# Crystals that contain molybdenum: calculated Fermi velocity and density of states near the Fermi level

Using VASP 6.6.1 with r2SCAN, the Fermi velocity and density of states near the Fermi level were calculated for 10 crystals that contain molybdenum, and the table below presents them side by side. The structures used here were not relaxed with the same method but had been relaxed beforehand with PBE. The mean atomic mass given in the table is not a result of the calculations but follows directly from the chemical formula.

```
crystal  structure  mean atomic mass (u)  mean Fermi velocity (×10⁵ m/s)  DOS within 0.2 eV of the Fermi level (states/eV per atom)
TiMoCN         R3m                  42.5                             5.4                                                       0.38
HfMoCN         R3m                  75.1                             5.2                                                       0.38
HfMoP2       P-3m1                  84.1                             4.0                                                       0.39
TiMoN2        P3m1                  43.0                             2.5                                                       0.40
AlCo2Mo     P4/mmm                  60.2                             4.5                                                       0.41
HgMoSbN       P3m1                 108.1                             4.8                                                       0.47
TaMo2         Fmmm                 124.3                             7.5                                                       0.50
CoNiMo2       Pmmm                  77.4                             3.6                                                       0.78
ReMo     CsCl type                 141.1                             6.4                                                       0.91
RuMo          R-3m                  98.5                             5.8                                                       0.98
```

If we separate out the 4 crystals that contain nitrogen, their mean density of states near the Fermi level is 0.41 states/eV per atom, while the others average 0.66 states/eV per atom. The table suggests that the mean atomic mass follows the density of states near the Fermi level in the same direction, so that a higher density of states near the Fermi level generally goes along with a higher mean atomic mass. A counterexample is provided by TiMoN2, whose density of states near the Fermi level of 0.40 states/eV per atom is higher than the 0.38 states/eV per atom of HfMoCN, while its mean atomic mass (43.0 u) is nevertheless lower than the 75.1 u of HfMoCN.